Crystals of space group P31m that contain phosphorus: Young's modulus, mean nearest-neighbour distance and lattice parameter c

Calculations with UPET at the PET-MAD-S 1.6 level furnish the Young's modulus, mean nearest-neighbour distance and lattice parameter c of the 11 crystals of space group P31m that contain phosphorus collected in the following table. These results do not show that all of the crystals can be made. Some of them have so far been described only on paper.

| crystal | Young's modulus (GPa) | mean nearest-neighbour distance (Å) | c (Å) |
|---|---|---|---|
| AlB2Sb3P6 | 74 | 2.214 | 7.32 |
| Al6Sb3AsP2 | 84 | 2.475 | 6.85 |
| Al6Sb2As3P | 91 | 2.466 | 6.75 |
| Al6SbAs3P2 | 100 | 2.436 | 6.61 |
| Al3GaIn2P6 | 104 | 2.391 | 6.51 |
| Al2Ga3InP3N3 | 160 | 2.074 | 5.88 |
| GaIn2B3P3N3 | 191 | 1.806 | 5.55 |
| GaB5P6 | 295 | 2.000 | 5.47 |
| Ga2InB3P3N3 | 230 | 1.794 | 5.43 |
| AlB5P5N | 314 | 1.841 | 5.36 |
| B6P5N | 398 | 1.806 | 5.12 |

A larger lattice parameter c tends to go with a lower Young's modulus in this table. Compare GaB5P6 with Ga2InB3P3N3. With 5.47 Å against 5.43 Å, GaB5P6 has a larger lattice parameter c, yet its Young's modulus of 295 GPa is higher than the 230 GPa of Ga2InB3P3N3. The extremes of Young's modulus are found in B6P5N (398 GPa) and AlB2Sb3P6 (74 GPa). For the other crystals the mean Young's modulus is 242 GPa, while for the 4 that contain antimony it is 87 GPa.